Calculations with rigid-ion Morse, run in LAMMPS 22 Jul 2025, supplied the lattice parameter b and mean nearest-neighbour distance of the 6 crystals of space group Pnc2 that contain oxygen collected in the table below.

```
crystal  b (Å)  mean nearest-neighbour distance (Å)
SnSiO4    4.66                                1.712
TiGeO4    4.49                                1.869
GeSnO4    4.62                                1.869
TiSnO4    4.68                                1.937
ZrTiO4    4.76                                1.939
ZrSnO4    4.83                                2.044
```

The mean nearest-neighbour distance spans a range from 1.712 Å for SnSiO4 up to 2.044 Å for ZrSnO4. There is a general trend linking the two properties. Crystals whose mean nearest-neighbour distance is larger mostly have a lattice parameter b that is larger too. The comparison between TiGeO4 and SnSiO4 breaks the pattern. The mean nearest-neighbour distance is 1.869 Å for TiGeO4 and 1.712 Å for SnSiO4, but the lattice parameter b of TiGeO4, 4.49 Å, is smaller than the 4.66 Å found for SnSiO4.